## Computed Fermi velocity and density of states near the Fermi level of crystals with the Heusler structure

The table lists the Fermi velocity and density of states near the Fermi level of 9 crystals with the Heusler structure, which we calculate with LDA in GPAW 26.7.0. Before these calculations, we relax the crystal structures with PBEsol. Unlike the other columns, the mean atomic mass results from the formula alone.

```
crystal  mean atomic mass (u)  mean Fermi velocity (×10⁵ m/s)  DOS within 0.2 eV of the Fermi level (states/eV per atom)
LiMg2Pt                  62.7                             8.1                                                        0.4
MgNi2Sn                  65.1                             6.7                                                        0.5
Ni2CuSn                  74.9                             6.4                                                        0.5
CuAg2Sn                  99.5                            12.2                                                        0.2
ZnAg2Sn                 100.0                            11.0                                                        0.3
Ni2WSn                  105.0                             2.7                                                        1.1
CdAg2Sn                 111.7                            11.0                                                        0.3
TaNbMo2                 116.4                             8.0                                                        0.6
LiLu2Pt                 138.0                             3.2                                                        0.7
```

The Fermi velocity and the density of states near the Fermi level tend to run in opposite directions: where the Fermi velocity is higher, the density of states near the Fermi level is usually lower. TaNbMo2 departs from this tendency. Its Fermi velocity is higher than that of Ni2CuSn (8.0 ×10⁵ m/s against 6.4 ×10⁵ m/s), but its density of states near the Fermi level is higher (0.6 states/eV per atom against 0.5 states/eV per atom). The largest value of the Fermi velocity belongs to CuAg2Sn (12.2 ×10⁵ m/s) and the smallest to Ni2WSn (2.7 ×10⁵ m/s). The 3 crystals that contain silver have a mean Fermi velocity of 11.4 ×10⁵ m/s, and the others have one of 5.8 ×10⁵ m/s.